Here is what I got for 10 films with (110) faces. The table lists their electron affinity, ionisation energy and band gap, all calculated with SCAN in VASP. I took the crystal structures from an earlier relaxation with PBEsol and did not relax them again.

```json
[
  {"crystal": "ZnTe(110)", "crystal structure": "zinc blende", "film": "4.3 Å", "electron affinity (eV)": 2.9, "ionisation energy (eV)": 5.50, "band gap (eV)": 2.6},
  {"crystal": "SnSe(110)", "crystal structure": "rock salt", "film": "4.2 Å", "electron affinity (eV)": 3.6, "ionisation energy (eV)": 4.99, "band gap (eV)": 1.4},
  {"crystal": "Zn5Te2S3(110)", "crystal structure": "–", "film": "10 Å, Te at the surface", "electron affinity (eV)": 3.2, "ionisation energy (eV)": 4.71, "band gap (eV)": 1.5},
  {"crystal": "ZnS(110)", "crystal structure": "–", "film": "10 Å, S at the surface", "electron affinity (eV)": 3.3, "ionisation energy (eV)": 6.30, "band gap (eV)": 3.0},
  {"crystal": "InSb(110)", "crystal structure": "zinc blende", "film": "13.9 Å", "electron affinity (eV)": 4.0, "ionisation energy (eV)": 4.60, "band gap (eV)": 0.6},
  {"crystal": "SrS(110)", "crystal structure": "–", "film": "8 Å, Sr at the surface", "electron affinity (eV)": 1.6, "ionisation energy (eV)": 4.36, "band gap (eV)": 2.8},
  {"crystal": "MgWO4(110)", "crystal structure": "I4_1/amd", "film": "7.1 Å", "electron affinity (eV)": 3.3, "ionisation energy (eV)": 7.55, "band gap (eV)": 4.2},
  {"crystal": "AlN(110)", "crystal structure": "rock salt", "film": "8.6 Å", "electron affinity (eV)": 3.4, "ionisation energy (eV)": 4.73, "band gap (eV)": 1.4},
  {"crystal": "HfTiO4(110)", "crystal structure": "I4_1md", "film": "7.1 Å", "electron affinity (eV)": 5.1, "ionisation energy (eV)": 7.98, "band gap (eV)": 2.9},
  {"crystal": "ScAlN2(110)", "crystal structure": "P4/mmm", "film": "4.3 Å", "electron affinity (eV)": 2.2, "ionisation energy (eV)": 3.62, "band gap (eV)": 1.4}
]
```

- Crystals with a higher ionisation energy mostly have a larger band gap as well, though not in every case.
- I'd point to SnSe(110) and SrS(110) as one exception. The ionisation energy is 4.99 eV for SnSe(110) and 4.36 eV for SrS(110), while the band gap is 1.4 eV for SnSe(110) and 2.8 eV for SrS(110), so the band gap of SnSe(110) is smaller despite its higher ionisation energy.
- HfTiO4(110) has the highest ionisation energy in the table at 7.98 eV, and ScAlN2(110) has the lowest ionisation energy at 3.62 eV.